# Elastic constant C33, elastic constant C13 and elastic constant C44 of crystals that contain nitrogen: calculated values

This table contains 8 crystals that contain nitrogen. Their elastic constant C33, elastic constant C13 and elastic constant C44 were computed in UPET 0.3.1 with PET-MAD-S 1.6+D3(BJ).

```
crystal  structure  C33 (GPa)  C13 (GPa)  C44 (GPa)
Sn3N4       P6_3/m      260.5         74      30.23
LiBiNF         R3m       51.0         25       2.57
YScInN3       I4mm      290.4        117     123.41
Al5GaN6       P31m      374.9         98     112.77
Sc4GaN5        R3m      264.6         94      37.83
InBAsN       P-6m2       27.0         −2       6.47
GaBPN         P3m1      431.3         50      76.39
Sc4AlN5     I4/mmm      436.6        101     188.07
```

- Crystals with a higher elastic constant C33 tend to have a higher elastic constant C44 as well.
- Against the trend, a higher elastic constant C33 is found for GaBPN than for YScInN3 (431.3 GPa and 290.4 GPa), whereas the elastic constant C44 of GaBPN is lower: 76.39 GPa, compared with 123.41 GPa.
- The elastic constant C33 is nearly the same for GaBPN (431.3 GPa) and Sc4AlN5 (436.6 GPa), but the elastic constant C44 differs clearly: 76.39 GPa against 188.07 GPa.
- The lowest elastic constant C44 was calculated for LiBiNF and the highest for Sc4AlN5, with values of 2.57 GPa and 188.07 GPa respectively.